Crystals of four elements: Poisson's ratio, elastic constant C33, elastic constant C44 and transverse speed of sound

Each of the 16 crystals of four elements below appears with its Poisson's ratio, elastic constant C33, elastic constant C44 and transverse speed of sound, computed with MACE-MPA-0 in MACE.

| crystal | Poisson's ratio | C33 (GPa) | C44 (GPa) | transverse speed of sound (km/s) |
|---|---|---|---|---|
| BaLi4Se2I2 (P4/mmm) | 0.2963 | 28.9 | 7 | 1.7 |
| LaInTeO (R3m) | 0.3393 | 77.6 | 14 | 1.8 |
| Mn2ZnIn8Cu (P422) | 0.3252 | 81.5 | 20 | 1.7 |
| HfMnCu2S4 (I-42m) | 0.3818 | 85.8 | 22 | 1.9 |
| Li4ZnAg2Sn (R3m) | 0.2865 | 90.8 | 16 | 2.0 |
| ScAl2InSe6 (R3) | 0.3249 | 99.8 | 22 | 2.2 |
| CrCoTeSe (P3m1) | 0.3441 | 106.5 | 29 | 1.9 |
| Sc2AlInO6 (P-6m2) | 0.3285 | 238.3 | 83 | 3.7 |
| Mg2TiSnO6 (R3) | 0.2889 | 239.0 | 66 | 4.0 |
| AlBPN (P3m1) | 0.2613 | 262.6 | 56 | 5.0 |
| Ti2AlCuO6 (R3) | 0.3252 | 280.5 | 62 | 4.0 |
| Fe2Co2Ni7Cu (P-4m2) | 0.2869 | 281.2 | 132 | 3.3 |
| ScCrAu2O4 (P-3m1) | 0.3396 | 316.7 | 30 | 2.3 |
| NbAlCoRh (P4mm) | 0.3133 | 324.5 | 92 | 3.2 |
| HfCd2SnO6 (P4/m) | 0.3081 | 399.0 | 64 | 3.1 |
| Hf2Nb2MoC5 (R-3m) | 0.2558 | 518.4 | 206 | 4.2 |

At 518.4 GPa, the elastic constant C33 of Hf2Nb2MoC5 is the highest in the table, while BaLi4Se2I2 has the lowest, 28.9 GPa. In general, a higher elastic constant C33 goes with a higher elastic constant C44 in this table, though not in every case. For ScCrAu2O4 and Sc2AlInO6, the tendency is reversed. Although ScCrAu2O4 has the higher elastic constant C33 (316.7 GPa against 238.3 GPa), its elastic constant C44 of 30 GPa is lower than that of Sc2AlInO6, 83 GPa. Likewise, the pair of HfCd2SnO6 and Fe2Co2Ni7Cu does not follow the pattern, since HfCd2SnO6 has the higher elastic constant C33 (399.0 GPa against 281.2 GPa) while its elastic constant C44 (64 GPa) is lower than that of Fe2Co2Ni7Cu (132 GPa).